For 9 point defects in crystals that contain germanium we calculated the outward shift of the neighbours, maximum shift of a host atom and defect formation energy with PET-MAD-S 1.6 in UPET, and the results are in the table below.

| crystal | crystal structure | defect | mean outward shift of neighbours (Å) | max. shift of a host atom (Å) | defect formation energy (eV) |
|---|---|---|---|---|---|
| Hf2V2SiGe | P4mm | Si-on-Ge antisite, cell of 24 atoms | -0.02 | 0.03 | -0.273 |
| Si7Ge | P-43m | Ge-on-Si antisite (next to 1 Ge and 3 Si), cell of 32 atoms | 0.04 | 0.04 | -0.012 |
| Si4GeSn3 | R3m | Si-on-Ge antisite, cell of 32 atoms | -0.04 | 0.05 | 0.157 |
| WSiGe | I4mm | Ge vacancy, −1% biaxial strain in the (001) plane, cell of 26 atoms | -0.05 | 0.25 | 1.385 |
| Si6GeC5 | Pmm2 | C vacancy (site 3 of 3), cell of 47 atoms | -0.09 | 0.27 | 4.560 |
| SiGe2Sn | P-4m2 | Sn vacancy, cell of 31 atoms | -0.41 | 0.56 | 2.156 |
| Si2Ge5C5 | Pm | Si vacancy (3-fold site), cell of 23 atoms | 0.00 | 1.99 | 1.036 |
| Li2CdSiGe2 | R3m | Si vacancy, cell of 23 atoms | -0.53 | 2.24 | 0.460 |
| Si9Ge5 | R3m | Ge vacancy (site 2 of 5), cell of 41 atoms | -0.63 | 2.29 | 3.245 |

The Ge vacancy in Si9Ge5 comes out with the largest maximum shift of a host atom, at 2.29 Å, while the Si-on-Ge antisite in Hf2V2SiGe has the smallest maximum shift of a host atom, at 0.03 Å. On the whole, the maximum shift of a host atom and the outward shift of the neighbours move in opposite directions: a larger maximum shift of a host atom tends to come with a smaller outward shift of the neighbours. The trend breaks for the Si vacancy in Si2Ge5C5 and the Ge vacancy in WSiGe. The Si vacancy in Si2Ge5C5 has a maximum shift of a host atom of 1.99 Å and the Ge vacancy in WSiGe one of 0.25 Å, yet the outward shift of the neighbours is 0.00 Å for the Si vacancy in Si2Ge5C5 and -0.05 Å for the Ge vacancy in WSiGe, so larger for the Si vacancy in Si2Ge5C5.